The following values of bulk modulus, shear modulus and elastic constant C33 for 10 crystals of space group P-3m1 are calculated, not measured. The calculations used GFN1-xTB as implemented in tblite 0.8.0.

| crystal | bulk modulus (GPa) | shear modulus (GPa) | C33 (GPa) |
|---|---|---|---|
| SiC5 | 361 | 274.68 | 894.41 |
| Ti3CN2 | 245 | 113.35 | 402.89 |
| V3WC4 | 195 | 116.85 | 381.08 |
| Ge3C | 99 | 30.37 | 203.69 |
| Si2Ge | 81 | 41.56 | 148.61 |
| Al3AsP2 | 88 | 39.65 | 125.86 |
| GeSn | 55 | 12.88 | 111.61 |
| LiW3S6 | 73 | 42.37 | 97.83 |
| W2Se3S | 57 | 39.31 | 81.48 |
| Ag3IBr2 | 55 | 11.47 | 61.35 |

Crystals with a higher bulk modulus generally have a higher elastic constant C33 as well, though not without exception. Compare W2Se3S and GeSn: the bulk modulus is higher for W2Se3S (57 GPa as opposed to 55 GPa), yet the elastic constant C33 of W2Se3S is lower, at 81.48 GPa against 111.61 GPa.

The highest elastic constant C33 here belongs to SiC5 (894.41 GPa), and the lowest to Ag3IBr2 (61.35 GPa). Averaged over the 4 crystals that contain carbon, the elastic constant C33 is 470.52 GPa, compared with 104.46 GPa for the others.